## Table of band gap, ionisation energy and electron affinity for films that contain aluminium

The following band gap, ionisation energy and electron affinity of 11 films that contain aluminium come from calculations I ran in GPAW with r2SCAN+D3(BJ). The crystal structures were relaxed beforehand with PBEsol.

| crystal | crystal structure | film | band gap (eV) | ionisation energy (eV) | electron affinity (eV) |
|---|---|---|---|---|---|
| AlP(11-20) | wurtzite | 3.9 Å | 2.5 | 6.24 | 3.69 |
| AlGa4As5(100) | Imm2 | 4.0 Å | 2.0 | 5.57 | 3.62 |
| AlInP2(11-20) | R3m | 8.0 Å | 1.7 | 5.79 | 4.06 |
| GaAlP2(11-20) | R3m | 7.7 Å | 1.6 | 5.86 | 4.26 |
| AlIn2P3(010) | Imm2 | 18.2 Å | 1.5 | 5.53 | 4.00 |
| Al2GaAs2P(11-20) | P3m1 | 7.9 Å | 1.4 | 5.63 | 4.19 |
| Al2Ga2In2As3P3(100) | – | 8 Å, P at the surface | 1.4 | 5.46 | 4.10 |
| AlGaInAs3(100) | – | 8 Å, As at the surface | 1.3 | 5.26 | 4.01 |
| AlGa2As3(010) | Imm2 | 18.1 Å | 1.2 | 5.38 | 4.20 |
| Al2GaAs3(100) | I-4m2 | 10.1 Å | 1.1 | 5.49 | 4.43 |
| Li2AlAuAs2(11-20) | R3m | 8.5 Å | 0.8 | 4.19 | 3.40 |

On the whole, the band gap rises with the ionisation energy, though not for every pair. The tendency does not hold for GaAlP2(11-20) and AlGa4As5(100). Although GaAlP2(11-20) has the higher ionisation energy, 5.86 eV compared with 5.57 eV, its band gap of 1.6 eV is smaller than the 2.0 eV of AlGa4As5(100). Another case I noted: the ionisation energy of Al2GaAs3(100) is higher than that of AlGaInAs3(100) (5.49 eV and 5.26 eV), while its band gap, at 1.1 eV, is smaller than the 1.3 eV I obtained for AlGaInAs3(100). With ionisation energy values of 5.57 eV and 5.49 eV, AlGa4As5(100) and Al2GaAs3(100) are almost equal in this respect, yet their band gap differs clearly: 2.0 eV against 1.1 eV. Taking only the 7 crystals that contain arsenic, the mean band gap is 1.3 eV, compared with 1.8 eV for all other entries.